For 18 crystals of space group I-42m, the table gives the band gap and effective hole mass. These are calculated values, obtained with PBE in GPAW.

```
crystal       band gap (eV)  hole mass (mₑ)
Zr3GeO8                 4.0            1.98
NaMn2InS4               1.6            1.76
ZrHf2TiO8               3.3            1.67
ZrHf2SnO8               3.7            1.58
Ba4H3Cl4F               3.8            1.53
CaIn2Se4                1.0            1.49
KLaZr2O6                3.6            1.37
NaScSn2O6               1.6            1.11
LaYAl2O6                3.7            1.09
Li3PSe4                 1.9            1.05
Sc2GaInCd2C4            0.4            0.99
ScZn2CuSe4              1.3            0.97
BaLi2SnSe4              1.6            0.75
MgGa2Se4                1.1            0.70
GaInTl2Se4              0.6            0.61
Zn2AlCuSe4              0.8            0.30
Na2InAgH4O4             0.6            0.25
Al4SbAs3                1.1            0.20
```

There is a tendency for the effective hole mass and the band gap to rise together: crystals with a larger effective hole mass usually have a larger band gap. One exception: NaMn2InS4 has a larger effective hole mass than LaYAl2O6 (1.76 mₑ against 1.09 mₑ), while its band gap is smaller (1.6 eV against 3.7 eV). The same kind of exception appears with Sc2GaInCd2C4 and Al4SbAs3. Here Sc2GaInCd2C4 is the one with the larger effective hole mass, 0.99 mₑ as opposed to 0.20 mₑ, yet the band gap of Sc2GaInCd2C4, 0.4 eV, is smaller than the 1.1 eV found for Al4SbAs3.